### Computed lattice parameter a and effective hole mass for a set of crystals of space group P2_1/c

For 12 crystals of space group P2_1/c, the lattice parameter a and effective hole mass were calculated with PBE in SIESTA, and the table gathers the results.

| crystal | a (Å) | hole mass (mₑ) |
|---|---|---|
| YTaO4 | 5.886 | 3.4 |
| BaPO3 | 6.227 | 3.3 |
| SrMgO4 | 5.221 | 2.7 |
| HfSiO4 | 5.347 | 2.2 |
| HfSnO4 | 5.871 | 1.8 |
| PbS2O5 | 4.526 | 1.5 |
| PbSe2O5 | 4.538 | 1.5 |
| La2ScInO6 | 5.752 | 1.3 |
| MgGeN2 | 5.618 | 0.9 |
| BaSnO2 | 5.311 | 0.8 |
| LaCuS2 | 6.667 | 0.5 |
| RuOsP4 | 5.866 | 0.4 |

Knowing the lattice parameter a of a crystal here says little about its effective hole mass. With lattice parameters a of 5.886 Å and 5.866 Å, YTaO4 and RuOsP4 are almost level in lattice parameter a, but not in effective hole mass, where they reach 3.4 mₑ and 0.4 mₑ.